## Volume per atom, minimum direct gap and density of crystals of two elements

Unnamed-code calculations with r2SCAN+D3(BJ)-ATM+SOC give the volume per atom, minimum direct gap and density of the 11 crystals of two elements listed here. Unlike the other columns, the mean atomic mass is fixed by the formula alone.

```
crystal             volume per atom (Å³)  minimum direct gap (eV)  density (g/cm³)  mean atomic mass (u)
GaSb (zinc blende)                28.453                    0.296             5.59                 95.74
InSe (P6_3/mmc)                   29.837                    0.860             5.39                 96.90
InP (zinc blende)                 25.458                    1.071             4.75                 72.90
ZnO (zinc blende)                 11.716                    1.108             5.77                 40.69
InS (R-3m)                        26.646                    1.194             4.58                 73.44
AlSb (wurtzite)                   29.101                    1.219             4.24                 74.37
ZnTe (zinc blende)                28.188                    1.586             5.68                 96.49
ZnSe (zinc blende)                22.460                    1.799             5.34                 72.18
AlSb (zinc blende)                29.107                    1.935             4.24                 74.37
AlAs (wurtzite)                   22.639                    2.235             3.74                 50.95
ZnS (zinc blende)                 19.351                    2.736             4.18                 48.72
```

Volume per atom and mean atomic mass tend to increase together across the table. Counter to this, the mean atomic mass of AlSb (zinc blende) (74.37 u) is lower than that of ZnTe (96.49 u), although AlSb (zinc blende) has the larger volume per atom (29.107 Å³ against 28.188 Å³). Down the group, the volume per atom rises at each step: ZnO 11.716 Å³, ZnS 19.351 Å³, ZnSe 22.460 Å³, ZnTe 28.188 Å³.